# Density of states near the Fermi level, maximum atomic spin moment, Fermi velocity and volume per atom across crystals that contain ruthenium

Below you'll find density of states near the Fermi level, maximum atomic spin moment, Fermi velocity and volume per atom for 8 crystals that contain ruthenium. These are calculated values. I used VASP 6.6.1 with PBEsol.

| crystal | DOS within 0.2 eV of the Fermi level (states/eV per atom) | max. spin moment of an atom (μB) | mean Fermi velocity (×10⁵ m/s) | volume per atom (Å³) |
|---|---|---|---|---|
| MnCoRuSi (F-43m) | 0.5 | 2.89 | 1.762 | 11.72 |
| HfCoNiRu (F-43m) | 0.8 | 1.77 | 1.870 | 13.65 |
| TaCoNiRu (F-43m) | 1.0 | 1.57 | 1.677 | 13.14 |
| Co3Ru (P-6m2) | 1.0 | 1.61 | 3.354 | 11.19 |
| CoNiRu2 (P3m1) | 1.2 | 1.41 | 3.060 | 12.06 |
| Ru3Si (Fm-3m) | 1.3 | 0.95 | 2.366 | 13.24 |
| CoRu2 (fluorite) | 1.5 | 0.96 | 3.160 | 14.05 |
| CoNiPtRu (Pmmm) | 1.6 | 1.31 | 2.676 | 12.35 |

For maximum atomic spin moment, MnCoRuSi is at the top with 2.89 μB. Ru3Si is at the bottom with 0.95 μB. If you sort by density of states near the Fermi level, the maximum atomic spin moment mostly drops as you go. A higher density of states near the Fermi level tends to mean a smaller maximum atomic spin moment. The trend breaks for CoNiPtRu and Ru3Si. Their densities of states near the Fermi level are 1.6 states/eV per atom and 1.3 states/eV per atom, their maximum atomic spin moments 1.31 μB and 0.95 μB. So CoNiPtRu has the higher density of states near the Fermi level but a larger maximum atomic spin moment.